**Table of minimum direct gaps for crystals of three elements**

Here are 13 crystals of three elements with their minimum direct gaps. The values come from GLLB-SC calculations run in GPAW 26.7.0. Structures: relaxed earlier with PBE, then used as they were. Mean atomic mass comes from the formula alone, not from the calculations.

| crystal | structure | minimum direct gap (eV) | mean atomic mass (u) |
|---|---|---|---|
| TlBiS2 | R-3m | 1.31 | 119 |
| Zn5CdO6 | P3m1 | 1.41 | 45 |
| AgBiS2 | R-3m | 2.05 | 95 |
| K2PtBr6 | Fm-3m | 2.21 | 84 |
| MgSiAs2 | I-42d | 2.31 | 51 |
| SnPSe3 | P2_1/c | 2.40 | 77 |
| HfSiC2 | R3m | 2.46 | 58 |
| CaBi2O4 | Imma | 3.36 | 75 |
| NaAuF4 | I4/mcm | 3.57 | 49 |
| PIF4 | P4/nmm | 4.59 | 39 |
| ScAlN2 | P3m1 | 5.68 | 25 |
| LiTaO3 | R-3 | 7.11 | 47 |
| AlAsO4 | I-4 | 7.70 | 28 |

The largest minimum direct gap belongs to AlAsO4 (7.70 eV), the smallest to TlBiS2 (1.31 eV). On the whole, mean atomic mass goes down as minimum direct gap goes up: where the minimum direct gap is larger, the mean atomic mass tends to be lower. Compare CaBi2O4 and Zn5CdO6: CaBi2O4 has a minimum direct gap of 3.36 eV and Zn5CdO6 one of 1.41 eV, so CaBi2O4 has the larger minimum direct gap. Its mean atomic mass is higher, though: 75 u for CaBi2O4, 45 u for Zn5CdO6. For the 4 crystals that contain oxygen, the minimum direct gap averages 4.90 eV. The others average 2.95 eV.